## Crystals that contain calcium: shear modulus, elastic constant C44, elastic constant C12 and elastic constant C33

I calculated the shear modulus, elastic constant C44, elastic constant C12 and elastic constant C33 of 12 crystals that contain calcium with PBEsol in Quantum ESPRESSO, and the table below lists the results.

```
crystal,structure,shear modulus (GPa),C44 (GPa),C12 (GPa),C33 (GPa)
CaAl2Se4,I-4,16,16.74,17.1,26.13
CaLiP,P-62m,44,51.72,23.5,127.32
CaMg2Sb2,P-3m1,28,29.97,29.5,69.52
Ca4PdSe6,R-3c,10,5.46,33.3,72.46
CaNi2As2,I4/mmm,44,44.74,38.5,156.65
Ca2SbF,P4/mmm,34,28.67,41.3,98.45
CaAl2Si2,P-3m1,41,39.42,47.0,96.94
Ba2CaF6,P-3m1,24,31.03,54.6,107.19
SrCa3O4,R-3m,73,76.33,60.9,204.97
CaAl2C2,P-3m1,113,109.37,63.8,245.01
CaCu5,P6/mmm,47,52.99,74.1,207.85
Ca2ZrTiO6,P4/mmm,96,76.14,146.7,352.41
```

I get the lowest shear modulus for Ca4PdSe6 (10 GPa) and the highest shear modulus for CaAl2C2 (113 GPa). Crystals with a higher shear modulus mostly have a higher elastic constant C44 as well, though not in every case. Ca2SbF and Ba2CaF6 do not fit the trend: shear modulus 34 GPa against 24 GPa, yet elastic constant C44 28.67 GPa against 31.03 GPa, so the elastic constant C44 of Ca2SbF is lower.